## Computed values of maximum gap near the Fermi level and substitution energy for point defects in crystals that contain phosphorus

Calculations with PBE in VASP were carried out for 7 point defects in crystals that contain phosphorus, and the resulting maximum gap near the Fermi level and substitution energy are tabulated below.

```
crystal     crystal structure                      defect  max. gap near the Fermi level (eV)  substitution energy (eV)
InBP2                   P-4m2  Al-doped, cell of 32 atoms                                 0.4                      -2.0
GaIn2P3                  P3m1  Mg-doped, cell of 24 atoms                                 0.5                       0.1
Al4SbAsP2                 R3m  Ge-doped, cell of 32 atoms                                 0.5                       0.2
Al3GaSb2P2              P-4m2   S-doped, cell of 32 atoms                                 0.6                       0.3
Al4AsP3                   R3m  Ga-doped, cell of 32 atoms                                 1.4                       0.4
Al3As2P                    Cm  Mg-doped, cell of 36 atoms                                 1.5                       0.9
B6P                      R-3m   C-doped, cell of 28 atoms                                 2.3                       2.9
```

If the crystals are compared pairwise, the one with the higher substitution energy mostly also has the larger maximum gap near the Fermi level.